The mean nearest-neighbour distance, Fermi velocity, density and density of states near the Fermi level of crystals of space group P4/nmm

Each row of the table is one of 7 crystals of space group P4/nmm. The columns give the mean nearest-neighbour distance, Fermi velocity, density and density of states near the Fermi level from PBE calculations. GPAW was used for all of them.

```
crystal	mean nearest-neighbour distance (Å)	mean Fermi velocity (×10⁵ m/s)	density (g/cm³)	DOS within 0.2 eV of the Fermi level (states/eV per atom)
PdSi	2.474	7.06	7.7	0.3
CuW	2.599	4.06	14.3	0.6
TaCu	2.667	3.16	13.1	0.9
NbCu	2.677	3.07	8.4	1.0
FeS	2.196	2.79	4.7	0.9
TiS	2.469	2.51	4.0	0.9
TiNi	2.505	1.95	6.5	1.2
```

Of all crystals in the table, NbCu has the largest mean nearest-neighbour distance, at 2.677 Å. The smallest mean nearest-neighbour distance belongs to FeS, at 2.196 Å. A larger mean nearest-neighbour distance usually means a higher density in this table. The link is a tendency, not an exact one. One exception is NbCu against CuW. NbCu has the larger mean nearest-neighbour distance (2.677 Å against 2.599 Å). Yet its density is lower: 8.4 g/cm³ against 14.3 g/cm³. The mean nearest-neighbour distance of TaCu is 2.667 Å, and that of NbCu is 2.677 Å. These are close. The density is not: 13.1 g/cm³ for TaCu, 8.4 g/cm³ for NbCu.